Crystals of space group F-43m compared by maximum zone-centre phonon frequency without LO shift and density

The table below lists 8 crystals of space group F-43m with their maximum zone-centre phonon frequency without LO shift and density, all of them calculated with MACE-MPA-0 in MACE.

```
crystal	max. phonon at Γ, no LO shift (cm⁻¹)	density (g/cm³)
ZrHfSnPbO6	810.7	7.903
MnNiRuGe	221.4	9.087
K2MgSiO4	947.1	2.348
SrCaScGeO6	741.9	4.508
K2ZrZnO4	881.6	2.723
InAu2Sn	95.8	11.817
RbIO4	807.3	3.075
Sc2AgSn	161.3	5.969
```

On the whole, the higher the density, the lower the maximum zone-centre phonon frequency without LO shift, as a rule rather than without fail. The tendency does not hold for every pair. ZrHfSnPbO6 has the higher density (7.903 g/cm³ against 4.508 g/cm³ for SrCaScGeO6), yet its maximum zone-centre phonon frequency without LO shift of 810.7 cm⁻¹ is higher than that of SrCaScGeO6, at 741.9 cm⁻¹. InAu2Sn comes out with the highest density in the table, 11.817 g/cm³, while K2MgSiO4 has the lowest, 2.348 g/cm³. The 5 crystals that contain oxygen have a mean density of 4.111 g/cm³, while the others average 8.958 g/cm³.